## Crystals of space group Cm: volume per atom, shear modulus and Debye temperature

The following table gives the volume per atom, shear modulus and Debye temperature for 13 crystals of space group Cm. The values are results of MACE-MPA-0 calculations run in MACE.

```
crystal	volume per atom (Å³)	shear modulus (GPa)	elastic Debye temperature (K)
Cs2Na2Sb2O5	25.7	6	141.70
MnZnCd2Te4	34.1	14	167.73
AlGaBi2	33.0	17	170.07
Al2GaInSe6	26.6	13	189.75
LiZrTiBiO6	15.4	23	292.87
Ge7C	20.2	33	303.20
Zn3Be3TeSe5	21.5	31	304.33
Al2Ga4Sb3P3	25.1	33	312.92
CoNiPdRuSi8	14.4	29	324.40
Zr3Hf4TiO4	15.4	67	349.70
Si7GeSn2	23.3	34	355.28
TaNb3N4O4	14.1	57	438.95
YAs3O8	11.5	72	533.41
```

Ordering the crystals by Debye temperature shows that the shear modulus mostly follows. Those with a higher Debye temperature usually have a higher shear modulus. Against this tendency, CoNiPdRuSi8 has a higher Debye temperature than Ge7C (324.40 K and 303.20 K) but a lower shear modulus (29 GPa and 33 GPa). With a Debye temperature of 349.70 K, Zr3Hf4TiO4 is nearly matched by Si7GeSn2 (355.28 K) in this respect, yet the shear modulus differs markedly, being 67 GPa for Zr3Hf4TiO4 and 34 GPa for Si7GeSn2.